Calculations with r2SCAN, performed in GPAW, provide the density, minimum direct gap and volume per atom of the 6 crystals of space group P4/nmm that contain bismuth gathered in the following table. The mean atomic mass is not a result of the calculations but follows directly from the chemical formula.

| crystal | density (g/cm³) | mean atomic mass (u) | minimum direct gap (eV) | volume per atom (Å³) |
|---|---|---|---|---|
| CsMnBi | 6.019 | 132 | 0.9 | 36.494 |
| KMgBi | 4.489 | 91 | 1.0 | 33.589 |
| LiBeBi | 6.409 | 75 | 0.7 | 19.427 |
| NaMnBi | 6.058 | 96 | 0.9 | 26.215 |
| RbMnBi | 5.726 | 116 | 0.8 | 33.775 |
| KMnBi | 5.376 | 101 | 0.9 | 31.200 |

The volume per atom ranges from 19.427 Å³ for LiBeBi to 36.494 Å³ for CsMnBi. A higher mean atomic mass generally goes along with a larger volume per atom in this set. An example of an exception is provided by NaMnBi and KMgBi. The mean atomic mass is higher for NaMnBi (96 u) than for KMgBi (91 u), but the volume per atom is smaller for NaMnBi, at 26.215 Å³ against 33.589 Å³. The series NaMnBi 26.215 Å³, KMnBi 31.200 Å³, RbMnBi 33.775 Å³, CsMnBi 36.494 Å³ shows the volume per atom rising at every step as one element descends its group.